Calculations with PBE in Elk supplied the density of states near the Fermi level and Fermi velocity shown here for 20 crystals of two elements. Prior to these calculations, LDA was used to relax the structures. Mean atomic mass is not a calculated result but follows from the chemical formula.

| crystal | structure | DOS within 0.2 eV of the Fermi level (states/eV per atom) | mean Fermi velocity (×10⁵ m/s) | mean atomic mass (u) |
|---|---|---|---|---|
| NbRu | CsCl type | 1.47 | 3.413 | 97 |
| NbAs | rock salt | 0.85 | 5.501 | 84 |
| TaC | WC type | 0.78 | 3.836 | 96 |
| NbN | zinc blende | 0.67 | 3.775 | 53 |
| VP | NiAs type | 0.59 | 2.619 | 41 |
| NbMo | Cmmm | 0.59 | 8.122 | 94 |
| TaRe | Cmmm | 0.50 | 7.147 | 184 |
| ZrAs | rock salt | 0.48 | 7.502 | 83 |
| TaC | NiAs type | 0.41 | 4.784 | 96 |
| AlNi | CsCl type | 0.40 | 7.477 | 43 |
| TaSi | Cmmm | 0.40 | 8.457 | 105 |
| TiN | rock salt | 0.40 | 7.397 | 31 |
| AlCo | CsCl type | 0.39 | 3.370 | 43 |
| NbC | rock salt | 0.36 | 8.270 | 52 |
| PdSi | CsCl type | 0.33 | 9.008 | 67 |
| ZrN | rock salt | 0.31 | 10.741 | 53 |
| TaC | rock salt | 0.31 | 9.781 | 96 |
| ZrRu | CsCl type | 0.30 | 6.796 | 96 |
| HfN | rock salt | 0.29 | 11.202 | 96 |
| Ag3Sn | P-6m2 | 0.26 | 12.391 | 111 |

Values of Fermi velocity range from 2.619 ×10⁵ m/s for VP up to 12.391 ×10⁵ m/s for Ag3Sn. Crystals with a higher Fermi velocity mostly have a lower density of states near the Fermi level, though there are exceptions. Consider NbMo and AlCo. Although the Fermi velocity of NbMo is higher (8.122 ×10⁵ m/s against 3.370 ×10⁵ m/s), its density of states near the Fermi level is higher: 0.59 states/eV per atom against 0.39 states/eV per atom. Along the series TiN 7.397 ×10⁵ m/s, ZrN 10.741 ×10⁵ m/s, HfN 11.202 ×10⁵ m/s, only one element changes, moving down its group, and the Fermi velocity rises at each step. NbRu and AlCo have nearly the same Fermi velocity (3.413 ×10⁵ m/s and 3.370 ×10⁵ m/s) but clearly different density of states near the Fermi level: 1.47 states/eV per atom against 0.39 states/eV per atom.